Exercise: minimum direct gaps across crystals of space group C2/m that contain tellurium

The table below lists the calculated minimum direct gaps of 18 crystals of space group C2/m that contain tellurium, obtained with PBE in VASP 6.6.1. Mean atomic masses need no calculation of this kind, since they follow from the formula.

```
crystal       minimum direct gap (eV)  mean atomic mass (u)
Ca2ZrTeO6                       2.090                  39.5
Ca2HfTeO6                       2.335                  48.2
Ca4TeCI2                        1.016                  69.2
Ge4Te2SeS                       0.291                  82.1
Ge6Te3Se2S                      0.283                  84.0
Sb4Te3S3                        0.327                  96.6
As2Te3                          0.563                 106.5
Ge2SnTe3                        0.344                 107.8
Sb4Te3Se3                       0.209                 110.7
RbKLa2Te4                       1.810                 114.1
Cs2LaYZn2Te6                    1.515                 115.8
SnPbTeS                         0.154                 121.4
Pb6Te2SeS3                      0.588                 139.5
SnPbTe2                         0.377                 145.3
Pb4Te2SeS                       0.662                 149.4
Pb3TeSe2                        0.558                 151.2
TlBiTeSe                        0.392                 155.0
Pb6Te5Se                        0.762                 163.3
```

Reading down the column, Ca2HfTeO6 has the largest minimum direct gap, 2.335 eV, and SnPbTeS the smallest, 0.154 eV. Comparing mean atomic mass with minimum direct gap row by row, no consistent pattern appears.